**Table of elastic constant C13 and volume per atom for crystals of space group P-4m2**

In the table, 13 crystals of space group P-4m2 are given with their elastic constant C13 and volume per atom, which were obtained from SevenNet-l3i5 calculations in SevenNet.

```
crystal      C13 (GPa)  volume per atom (Å³)
TiAlN2          172.02                 11.51
VCo2MoSi2       159.76                 13.82
NbSiC2          146.06                 12.37
MnCo4Ni3        126.05                 11.09
GaInN2          123.08                 13.82
Zr3Ti3In2C2      80.15                 17.28
TiNbO4           70.03                 10.60
La2O3            60.70                 18.80
Mn2AgPdAs2       59.32                 16.64
Ge3Sn            43.94                 26.33
In3AgAs2Se2      39.65                 29.34
In3AuP2Te2       37.86                 30.34
In2AsP           37.85                 28.04
```

A tendency can be seen for the elastic constant C13 to be lower in crystals whose volume per atom is larger. An exception is found for VCo2MoSi2 and TiNbO4: the volume per atom of VCo2MoSi2 is larger (13.82 Å³ against 10.60 Å³), yet its elastic constant C13 is higher (159.76 GPa against 70.03 GPa).

Of all crystals in the table, TiNbO4 has the smallest volume per atom (10.60 Å³) and In3AuP2Te2 the largest (30.34 Å³). Among the listed crystals, 5 contain indium. Their mean volume per atom is 23.76 Å³, against 15.14 Å³ for the others.